Formation energy, density and mean nearest-neighbour distance of selected crystals of space group C2/m

Below are 17 crystals of space group C2/m with their formation energy, density and mean nearest-neighbour distance. The values come from revPBE calculations in SIESTA 5.4.2.

| crystal | formation energy (eV/atom) | density (g/cm³) | mean nearest-neighbour distance (Å) |
|---|---|---|---|
| TiO2 | −2.9686 | 3.562 | 1.87 |
| Mg5ZnO6 | −2.3786 | 3.891 | 2.15 |
| Nb2O5 | −2.5737 | 4.322 | 1.87 |
| Ti3NbO8 | −2.8285 | 4.502 | 1.99 |
| Mn4ZnO8 | −1.6560 | 4.543 | 1.96 |
| Mn4CdO8 | −1.6251 | 4.613 | 1.97 |
| Y2AlSi2Sn | −0.5186 | 4.869 | 2.81 |
| Co2NiRuSi8 | −0.3391 | 5.042 | 2.34 |
| FeNiO2 | −0.7618 | 6.171 | 2.10 |
| Zn5Te4Se | −0.2416 | 6.475 | 2.77 |
| Sr2HfTiN4 | −1.3632 | 6.784 | 2.31 |
| Zr5C2N3 | −1.5303 | 6.834 | 2.31 |
| Sr2HfMoN4 | −1.0376 | 7.588 | 2.30 |
| Nb5C2N3 | −0.9103 | 7.882 | 2.20 |
| FeNiMo4B4 | −0.4750 | 8.602 | 2.09 |
| VCo4Mo | 0.0110 | 8.747 | 2.53 |
| Ta4Co7Cu | −0.1336 | 12.740 | 2.51 |

Crystals with a higher formation energy mostly have a higher density as well. The tendency does not hold for Y2AlSi2Sn and Zr5C2N3. Although Y2AlSi2Sn has the higher formation energy of the two (−0.5186 eV/atom, −1.5303 eV/atom), its density of 4.869 g/cm³ is lower than the 6.834 g/cm³ of Zr5C2N3. VCo4Mo has the highest formation energy in the table (0.0110 eV/atom) and TiO2 the lowest (−2.9686 eV/atom). Splitting the table, the 7 crystals that contain oxygen average −2.1132 eV/atom in formation energy, while the others average −0.6538 eV/atom.